## Minimum optical phonon frequency and formation energy of crystals that contain selenium

Calculated values of the minimum optical phonon frequency and formation energy follow for 19 crystals that contain selenium. The method is PBEsol, and the program is SIESTA. The mean atomic mass comes from the formula alone, not from the calculations.

| crystal | structure | mean atomic mass (u) | min. optical phonon at Γ (cm⁻¹) | formation energy (eV/atom) |
|---|---|---|---|---|
| ZnSeO4 | F-43m | 34.72 | -355 | 0.17 |
| CuSe | P4_2/mmc | 71.26 | 98 | 0.08 |
| CoNiSe3 | R-3 | 70.91 | 101 | -0.22 |
| MgHg4Te4Se | I-4 | 141.60 | 26 | -0.30 |
| CdHgTeSe | R3m | 129.89 | 23 | -0.31 |
| Sn2TeSe | P4/mmm | 111.00 | -48 | -0.37 |
| ZnHgSe2 | P6_3mc | 105.98 | 21 | -0.39 |
| Zn2TeSe | P3m1 | 84.33 | 38 | -0.40 |
| GaIn3Se4 | Cmmm | 91.26 | 48 | -0.46 |
| Pb2TeSe | P4/mmm | 155.24 | -27 | -0.47 |
| Sn4SeS3 | Pm-3m | 81.25 | 37 | -0.52 |
| Sn2SeS | Pmmn | 87.11 | -56 | -0.52 |
| LiAgSe | half-Heusler | 64.59 | 142 | -0.56 |
| Pb2SeS | Pmmn | 131.36 | 37 | -0.62 |
| ZnCdSeO | I2_12_12_1 | 68.19 | 44 | -0.87 |
| Mg3Te2Se | P3m1 | 67.85 | 35 | -0.94 |
| Na2SeO | P31m | 35.24 | -65 | -1.04 |
| ScGaSeS2 | P2/m | 51.55 | 55 | -1.04 |
| YAgSe2 | P3m1 | 88.68 | 55 | -1.07 |

The minimum optical phonon frequency ranges from -355 cm⁻¹ for ZnSeO4 to 142 cm⁻¹ for LiAgSe. Between the mean atomic mass and the minimum optical phonon frequency there is no clear relation in this data.

For the 3 crystals that contain oxygen, the minimum optical phonon frequency averages -125 cm⁻¹, compared with 37 cm⁻¹ for all others. The mean atomic mass is almost equal for ZnSeO4 and Na2SeO, at 34.72 u and 35.24 u. Their minimum optical phonon frequency differs clearly: -355 cm⁻¹ against -65 cm⁻¹. Imaginary phonon frequencies are listed in the table as negative numbers. Where one occurs, the structure is unstable in the given form.